### Maximum atomic spin moments of crystals of two elements: calculated values

I calculated the maximum atomic spin moments of 13 crystals of two elements with LDA, using Quantum ESPRESSO, and the values are collected below. The geometries used here had been relaxed with PBEsol in advance. Unlike the other columns, the mean atomic mass follows directly from the formula.

```
crystal   structure  mean atomic mass (u)  max. spin moment of an atom (μB)
FeAs           Pnma                  65.4                               0.8
MnO2           Pnma                  29.0                               2.2
MnFe2          Fmmm                  55.5                               2.1
NiPd3    Cu3Au type                  94.5                               0.8
MnFe      CsCl type                  55.4                               1.7
CoPd         P4/mmm                  82.7                               1.9
Co3Cu2        P-3m1                  60.8                               1.6
MnCo2          Fmmm                  57.6                               1.7
VTe            Cmcm                  89.3                               1.7
MnS2          Fd-3m                  39.7                               2.5
CoF2       P4_2/mnm                  32.3                               2.4
MnB2         P6/mmm                  25.5                               2.0
Fe2Ni     CdI2 type                  56.8                               2.4
```

In general, where the maximum atomic spin moment is larger, the mean atomic mass tends to be lower. An exception to this tendency: Fe2Ni has a maximum atomic spin moment of 2.4 μB, above the 2.0 μB of MnB2, but its mean atomic mass (56.8 u) is higher than that of MnB2 (25.5 u).